The table below lists the bulk modulus and volume per atom of 9 crystals of space group P4/mmm, all calculated with SevenNet-0 in SevenNet.

```
crystal	bulk modulus (GPa)	volume per atom (Å³)
KBaI2Br	24.0	55.1
Cd2TeSe	53.9	26.5
CaCuO2	114.0	12.0
BaGe2PbO6	147.4	12.3
Sr2NbAlO6	165.1	12.5
Ca2TaAlO6	180.8	11.9
ScInN2	184.7	12.3
LuScAl2O6	220.3	9.9
TiTaC2	280.5	10.8
```

The volume per atom ranges from 9.9 Å³ for LuScAl2O6 to 55.1 Å³ for KBaI2Br. If the crystals are compared in pairs, the one with the larger volume per atom mostly has the lower bulk modulus. An exception is found in Sr2NbAlO6 and CaCuO2, where the crystal with the larger volume per atom, Sr2NbAlO6 (12.5 Å³ against 12.0 Å³), has the higher bulk modulus, 165.1 GPa against 114.0 GPa. Among the entries, 5 crystals contain oxygen. Their volume per atom averages 11.7 Å³, while the others average 26.2 Å³.